**Crystals that contain terbium: volume per atom and formation energy**

VASP was used with PBE to calculate the volume per atom and formation energy of the 9 crystals that contain terbium tabulated below. Mean atomic masses are included for reference and are derived from the formulae, not from the calculations.

```
crystal            volume per atom (Å³)  mean atomic mass (u)  formation energy (eV/atom)
Tb3AlFeS7 (P6_3)                  20.55                    65                       -1.85
TbMnB4 (Pbam)                      9.65                    43                       -0.64
Tb7Ni4Sn13 (P4/m)                 23.54                   120                       -0.57
TbGa4Ni (Cmcm)                    17.33                    83                       -0.54
TbCo9Si4 (I4/mcm)                 12.09                    57                       -0.49
Tb2Mn12B7 (Pm)                    10.64                    50                       -0.24
Tb4MgNi (F-43m)                   26.46                   120                       -0.20
Tb3Ga4Co9 (Pm-3m)                 14.42                    80                       -0.18
TbFeCu4Sn (Pnma)                  15.84                    84                       -0.15
```

In most cases, the entries with a larger volume per atom are also those with a higher mean atomic mass. One counter-example is Tb3AlFeS7, whose volume per atom of 20.55 Å³ is larger than the 15.84 Å³ of TbFeCu4Sn. Even so, its mean atomic mass is lower, at 65 u compared with 84 u. Taking only the 3 crystals that contain nickel, the mean volume per atom comes to 22.44 Å³. The other crystals give a mean of 13.87 Å³. The largest volume per atom in the table belongs to Tb4MgNi (26.46 Å³), and the smallest to TbMnB4 (9.65 Å³).